Point defects in crystals that contain selenium compared by gap between filled and empty levels, maximum shift of a host atom and outward shift of the neighbours

The table lists the gap between filled and empty levels, maximum shift of a host atom and outward shift of the neighbours of 11 point defects in crystals that contain selenium, calculated with PBE+D3(BJ) in Quantum ESPRESSO.

```
crystal      crystal structure                                                                                defect  gap between filled and empty levels (eV)  max. shift of a host atom (Å)  mean outward shift of neighbours (Å)
SiSe2                   P2_1/c                                            Si vacancy (site 1 of 2), cell of 23 atoms                                     1.714                          1.156                                 -0.45
In4Se3S                   P3m1                                                           S vacancy, cell of 31 atoms                                     0.415                          0.261                                 -0.26
GaIn3Se4                  P3m1                                            Se vacancy (site 3 of 4), cell of 31 atoms                                     0.404                          0.283                                 -0.28
InSe                  P6_3/mmc                Se vacancy, +1.5% biaxial strain in the (0001) plane, cell of 31 atoms                                     0.315                          0.259                                 -0.26
Sb2Se3                    R-3m                                            Se vacancy (3-fold site), cell of 34 atoms                                     0.232                          0.155                                 -0.13
GaIn3Te2Se2               P3m1                                           Se vacancy (next to 3 In), cell of 31 atoms                                     0.160                          0.258                                 -0.26
Bi3Te2Se                  P3m1                                            Se vacancy (site 2 of 2), cell of 35 atoms                                     0.151                          0.197                                 -0.20
Ga3InTeSe3                P3m1  Se vacancy (site 1 of 3), −2.4% biaxial strain in the (0001) plane, cell of 31 atoms                                     0.087                          0.176                                 -0.17
BiSe                     P-3m1                                            Se vacancy (site 3 of 3), cell of 35 atoms                                     0.000                          0.168                                 -0.17
Bi4Se3                    R-3m                           Se-on-Bi antisite (next to 3 Bi and 3 Se), cell of 28 atoms                                     0.000                          0.072                                  0.00
Bi5SbTe5Se                P3m1                                            Bi vacancy (site 1 of 5), cell of 35 atoms                                     0.000                          0.209                                 -0.09
```

At 0.00 Å, the outward shift of the neighbours of the Se-on-Bi antisite in Bi4Se3 is the largest in the table. At -0.45 Å, that of the Si vacancy in SiSe2 is the smallest. Crystals with larger maximum shifts of a host atom mostly have smaller outward shifts of the neighbours. The Bi vacancy in Bi5SbTe5Se and the Se vacancy in BiSe go against this. The Bi vacancy in Bi5SbTe5Se has the larger maximum shift of a host atom (0.209 Å against 0.168 Å), yet its outward shift of the neighbours, -0.09 Å, is larger than that of the Se vacancy in BiSe, -0.17 Å. Averaged over the 4 crystals that contain bismuth, the outward shift of the neighbours is -0.12 Å. For the remaining crystals it is -0.26 Å.